### Table of maximum atomic spin moment, volume per atom and band gap for crystals that contain zinc

This table lists the maximum atomic spin moment, volume per atom and band gap of 7 crystals that contain zinc. All values were calculated with PBEsol in the unnamed code.

| crystal | structure | max. spin moment of an atom (μB) | volume per atom (Å³) | band gap (eV) |
|---|---|---|---|---|
| Mg4Zn3NiO8 | P3m1 | 1.488 | 11.755 | 0.0 |
| TiZn2 | cubic Laves | 0.805 | 14.445 | 0.0 |
| Mn2ZnS3 | C2/c | 3.848 | 15.630 | 0.0 |
| ZnFe2Co4Si | P4/mmm | 2.784 | 10.845 | 0.0 |
| ZnCdCu2O4 | Pmm2 | 0.650 | 10.315 | 0.0 |
| ZnNi2O4 | spinel | 0.758 | 9.673 | 0.0 |
| Mn2ZnS3 | C2/m | 3.897 | 15.698 | 0.0 |

- Compare the volume per atom with the maximum atomic spin moment. On the whole, a larger volume per atom comes with a larger maximum atomic spin moment.
- Take TiZn2 and ZnFe2Co4Si. The volume per atom of TiZn2 is larger, 14.445 Å³ against 10.845 Å³. But its maximum atomic spin moment is smaller, 0.805 μB against 2.784 μB.
- The mean volume per atom is 10.581 Å³ for the 3 crystals that contain oxygen. It is 14.155 Å³ for all the others.
- Of all crystals here, Mn2ZnS3 (C2/m) has the largest volume per atom: 15.698 Å³. ZnNi2O4 has the smallest volume per atom: 9.673 Å³.